Crystals that contain hafnium: density and net spin moment per atom

For 10 crystals that contain hafnium, the density and net spin moment per atom were calculated with r2SCAN, using VASP 6.6.1, and are listed in the table.

| crystal | structure | density (g/cm³) | net moment per atom (μB) |
|---|---|---|---|
| HfFe3 | R-3m | 10.30 | 1.58 |
| HfCo3 | Cu3Au type | 11.68 | 0.69 |
| Hf2FeNiO6 | R3 | 8.28 | 0.60 |
| HfVN2 | P4/mmm | 10.39 | 0.53 |
| KHf2FeO6 | Amm2 | 6.67 | 0.50 |
| Hf3Ti3Cr2N8 | Immm | 9.02 | 0.35 |
| HfV3O8 | C2/m | 6.09 | 0.25 |
| HfVO4 | Pc | 7.72 | 0.17 |
| HfTiTaRuO8 | P-1 | 7.71 | 0.08 |
| HfTi2TaO8 | Imm2 | 7.09 | 0.08 |

On the whole, the density and the net spin moment per atom rise together: a higher density mostly goes with a larger net spin moment per atom. The trend does not hold for HfVO4 and KHf2FeO6. Although HfVO4 has a higher density (7.72 g/cm³ versus 6.67 g/cm³), its net spin moment per atom is smaller, at 0.17 μB compared with 0.50 μB. For HfFe3 and HfVN2, the density is almost the same (10.30 g/cm³ against 10.39 g/cm³), whereas the net spin moment per atom differs clearly (1.58 μB against 0.53 μB).